Using VASP 6.6.1 and PBE, the volume per atom and density were calculated for 8 crystals of two elements. The results are tabulated below. The mean atomic mass column follows from the formula of each crystal and is included for reference.

| crystal | structure | volume per atom (Å³) | mean atomic mass (u) | density (g/cm³) |
|---|---|---|---|---|
| BaMo3 | P6_3/mmc | 27.7 | 106 | 6.4 |
| MnSb | R-3m | 21.6 | 88 | 6.8 |
| SiS4 | I4_1/amd | 21.4 | 31 | 2.4 |
| GaSi | Pnma | 17.8 | 49 | 4.6 |
| HfSi2 | Imma | 16.2 | 78 | 8.0 |
| BeS | P4_12_12 | 14.6 | 21 | 2.3 |
| PbO2 | Cmce | 13.3 | 80 | 10.0 |
| ZrH5 | F-43m | 6.1 | 16 | 4.4 |

Among the crystals listed, BaMo3 has the largest volume per atom, at 27.7 Å³, while ZrH5 has the smallest, at 6.1 Å³. Crystals with a larger volume per atom tend to have a higher mean atomic mass as well, although the trend is not without exceptions. The trend does not hold for SiS4 and PbO2. Although the volume per atom of SiS4 is larger (21.4 Å³ compared with 13.3 Å³), its mean atomic mass of 31 u is lower than the 80 u of PbO2. Although their volumes per atom are almost equal, at 21.6 Å³ and 21.4 Å³, MnSb and SiS4 differ markedly in mean atomic mass: 88 u against 31 u.